For 10 crystals of four elements, the Poisson's ratio, transverse speed of sound and elastic constant C11 were calculated with SevenNet-0+D3(BJ) using SevenNet 0.13.0. The results are given below.

```
crystal     structure  Poisson's ratio  transverse speed of sound (km/s)  C11 (GPa)
MgZnSi2O6          R3            0.269                              4.58     388.24
NaCeTi2O6       Fm-3m            0.287                              4.28     347.35
Mg4SiSnO8       F-43m            0.286                              4.26     233.78
SrTaSbO6        F-43m            0.265                              4.01     403.57
Lu2AlGaO6          R3            0.312                              3.18     321.67
Li6PIO5         F-43m            0.284                              3.16     105.11
Hf2SiSnO8       I-4m2            0.353                              2.99     331.50
Al4GaSb2P3        R3m            0.349                              2.46     103.06
Ba2AgSbO6        I4/m            0.341                              2.28     168.70
SrLi3GaTe4      P-43m            0.322                              1.56      42.54
```

The highest elastic constant C11 in the table belongs to SrTaSbO6, at 403.57 GPa. The lowest elastic constant C11 belongs to SrLi3GaTe4, at 42.54 GPa. Crystals with a higher elastic constant C11 tend to have a higher transverse speed of sound. The tendency does not hold for SrTaSbO6 and NaCeTi2O6. Although SrTaSbO6 has the higher elastic constant C11, 403.57 GPa compared with 347.35 GPa, its transverse speed of sound of 4.01 km/s is lower than the 4.28 km/s of NaCeTi2O6. One more deviation occurs between Hf2SiSnO8 and Mg4SiSnO8. Despite the higher elastic constant C11 of Hf2SiSnO8 (331.50 GPa, compared with 233.78 GPa for Mg4SiSnO8), its transverse speed of sound is lower: 2.99 km/s against 4.26 km/s. The mean elastic constant C11 is 155.76 GPa among the 3 crystals that contain gallium and 282.61 GPa among the others.